Computed work function and surface energy of films with (110) faces

For each of 11 films with (110) faces, the work function and surface energy were calculated with PBEsol in VASP and entered in the table below.

```
crystal        crystal structure    film  work function (eV)  surface energy (J/m²)
NiCu(110)                 P4/mmm   3.5 Å                5.04                    2.2
V(110)                       bcc   8.4 Å                4.89                    2.6
GaN(110)               rock salt  13.4 Å                4.74                    1.9
Al4CuAu(110)                Cmme   6.6 Å                4.60                    1.0
Al3Cu(110)                P4/mmm   9.8 Å                4.51                    1.3
Nb2W3(110)                  C2/m  12.8 Å                4.39                    3.4
MnTe(110)              rock salt   3.9 Å                4.36                    0.5
NbAs(110)                 I4_1md   3.6 Å                4.34                    2.0
LiMnPd2(110)             Heusler   6.4 Å                4.32                    1.5
TiC(110)               rock salt   6.1 Å                3.67                    3.9
Ta2V3CN4(110)             I4/mmm   4.2 Å                3.49                    1.3
```

As far as this table goes, the work function does not follow the surface energy in any clear way.